**Table of longitudinal speed of sound, maximum zone-centre phonon frequency without LO shift and Drude plasma energy for crystals of space group I4/mmm**

Calculated values of longitudinal speed of sound, maximum zone-centre phonon frequency without LO shift and Drude plasma energy are given for 13 crystals of space group I4/mmm. All calculations were carried out in the unnamed code at the r2SCAN level.

```
crystal  longitudinal speed of sound (km/s)  max. phonon at Γ, no LO shift (cm⁻¹)  Drude plasma energy (eV)
Ta2NbC3                                 7.3                                   642                      7.10
MoSi2                                   8.7                                   442                      2.30
Cu2PtRh                                 4.6                                   251                      5.23
NbMo2                                   6.2                                   266                      7.27
NiCu2Ag                                 4.8                                   242                      5.92
TiW2                                    4.4                                   265                      6.11
Al4Pt                                   5.5                                   340                      7.40
TaNb2                                   4.6                                   193                      8.21
Nb2W3                                   5.2                                   254                      7.07
YAg2B2C                                 5.5                                  1451                      4.92
ZrV2C3                                  9.1                                   720                      4.90
TiH2                                    6.8                                  1412                      3.25
Nb3CN2                                  8.0                                   660                      7.98
```

- Of all entries, YAg2B2C has the highest maximum zone-centre phonon frequency without LO shift, at 1451 cm⁻¹, and TaNb2 the lowest, at 193 cm⁻¹.
- A tendency is seen for the maximum zone-centre phonon frequency without LO shift to be higher where the longitudinal speed of sound is higher.
- Against this tendency, the maximum zone-centre phonon frequency without LO shift of MoSi2 (442 cm⁻¹) is lower than that of YAg2B2C (1451 cm⁻¹), even though the longitudinal speed of sound of MoSi2 (8.7 km/s) is higher than that of YAg2B2C (5.5 km/s).